## Calculated effective hole mass and effective electron mass of crystals that contain selenium

We start with 14 crystals that contain selenium. Their effective hole mass and effective electron mass were calculated with rSCAN in VASP, and the table shows the results. Before these calculations, the structures had been relaxed with another method, PBE+D3(BJ). The mean atomic mass in the table is not a calculated result. It follows directly from the chemical formula.

| crystal | structure | hole mass (mₑ) | mean atomic mass (u) | electron mass (mₑ) |
|---|---|---|---|---|
| WMoTe2Se2 | Imm2 | 1.175 | 115.49 | 0.498 |
| W3MoTe4Se4 | Cm | 1.146 | 122.81 | 0.497 |
| W2Mo2Se5S3 | P3m1 | 0.969 | 87.55 | 0.549 |
| W3MoTe2Se6 | Pmm2 | 0.916 | 114.71 | 0.647 |
| WSe2 | P6_3/mmc | 0.782 | 113.93 | 0.450 |
| WMoSe2S2 | P-6m2 | 0.720 | 83.64 | 0.617 |
| Cu2WSe2S2 | Fmm2 | 0.702 | 76.14 | 1.166 |
| Al4Se3S | P3m1 | 0.481 | 47.11 | 0.707 |
| InSe | C2/m | 0.288 | 96.90 | 0.213 |
| GaInSeS | R3m | 0.283 | 73.89 | 0.148 |
| In2SeS | P-3m1 | 0.259 | 85.17 | 0.134 |
| GaInSe2 | P6_3mc | 0.216 | 85.62 | 0.113 |
| In4Se3S | P3m1 | 0.206 | 91.03 | 0.114 |
| InSe | P-6m2 | 0.185 | 96.90 | 0.101 |

Of all the crystals in the table, Cu2WSe2S2 has the largest effective electron mass, at 1.166 mₑ, and InSe (P-6m2) the smallest effective electron mass, at 0.101 mₑ. Crystals with a larger effective hole mass tend to have a larger effective electron mass as well, although the trend is not strict. One exception is worth pointing out: WMoTe2Se2 has a larger effective hole mass than Cu2WSe2S2 (1.175 mₑ against 0.702 mₑ), but its effective electron mass is smaller, 0.498 mₑ compared with 1.166 mₑ. Comparing W3MoTe4Se4 with Al4Se3S gives another counterexample. The effective hole mass of W3MoTe4Se4, at 1.146 mₑ, is larger than the 0.481 mₑ of Al4Se3S, whereas its effective electron mass, at 0.497 mₑ, is smaller than the 0.707 mₑ found for Al4Se3S. Taking the mean effective electron mass of the 6 crystals that contain indium gives 0.137 mₑ, and the same mean for all the others gives 0.641 mₑ.